## Band gap, electron affinity and ionisation energy in films with (110) faces

This table covers 8 films with (110) faces. It gives their band gap, electron affinity and ionisation energy, calculated with PBEsol. The program was GPAW.

| crystal | crystal structure | film | band gap (eV) | electron affinity (eV) | ionisation energy (eV) |
|---|---|---|---|---|---|
| KH(110) | rock salt | 11.9 Å | 2.600 | 0.81 | 3.4 |
| Sn(110) | diamond | 9.2 Å, H-capped | 0.579 | 3.93 | 4.5 |
| NaBS2(110) | P2_1/c | 8.5 Å | 2.035 | 3.06 | 5.1 |
| GaCuSe2(110) | I-42d | 11.9 Å | 0.906 | 4.25 | 5.2 |
| InN(110) | zinc blende | 7.0 Å | 0.652 | 4.71 | 5.4 |
| ZnSe(110) | – | 10 Å, Se at the surface | 1.788 | 3.87 | 5.7 |
| Rb2IBr(110) | P4/mmm | 17.7 Å | 3.994 | 1.75 | 5.7 |
| GeS2(110) | I-42d | 5.9 Å | 1.948 | 4.64 | 6.6 |

There is a negative tendency. Where the electron affinity is larger, the band gap is mostly smaller. Compare GeS2(110) and Sn(110). The electron affinity of GeS2(110) is larger: 4.64 eV against 3.93 eV. But its band gap is larger: 1.948 eV against 0.579 eV.